**Crystals of space group R3m compared by electron mean free path at 300 K, phonon-limited resistivity at 300 K and basal-plane product of resistivity and mean free path**

We use the unnamed code to calculate, with PBEsol, the electron mean free path at 300 K, phonon-limited resistivity at 300 K and basal-plane product of resistivity and mean free path of 17 crystals of space group R3m. The table collects the results.

| crystal | electron mean free path at 300 K (nm) | resistivity from phonons at 300 K (μΩ cm) | basal-plane product of resistivity and mean free path (×10⁻¹⁶ Ω m²) |
|---|---|---|---|
| NbVCN | 1.9 | 51.83 | 7.79 |
| TaVWC2 | 2.6 | 33.36 | 8.90 |
| Nb3CN | 2.6 | 38.50 | 8.51 |
| WMoN | 3.6 | 31.77 | 9.37 |
| TiNbCN | 4.9 | 17.67 | 7.18 |
| TiTaCN | 5.7 | 14.61 | 7.01 |
| V2GeC | 6.1 | 20.95 | 9.79 |
| Ti2GaN | 6.9 | 22.22 | 13.41 |
| ZrTiC | 7.0 | 22.69 | 12.81 |
| TiTaC2 | 7.1 | 20.68 | 13.94 |
| ZrHfC | 7.2 | 22.32 | 12.83 |
| Zr2CN | 7.9 | 21.46 | 16.54 |
| Ti2CN | 8.0 | 16.75 | 12.44 |
| HfVWC2 | 8.1 | 20.24 | 15.48 |
| Nb2AlC | 8.8 | 16.10 | 9.41 |
| ZrHfCN | 9.8 | 10.97 | 10.28 |
| Hf2CN | 10.5 | 15.59 | 15.71 |

- Crystals with a larger basal-plane product of resistivity and mean free path mostly have a longer electron mean free path at 300 K as well.
- Compare Ti2GaN and Nb2AlC. The basal-plane product of resistivity and mean free path of Ti2GaN is larger, 13.41 ×10⁻¹⁶ Ω m² against 9.41 ×10⁻¹⁶ Ω m², but its electron mean free path at 300 K is shorter: 6.9 nm against 8.8 nm.
- We find the largest basal-plane product of resistivity and mean free path for Zr2CN, at 16.54 ×10⁻¹⁶ Ω m², and the smallest basal-plane product of resistivity and mean free path for TiTaCN, at 7.01 ×10⁻¹⁶ Ω m².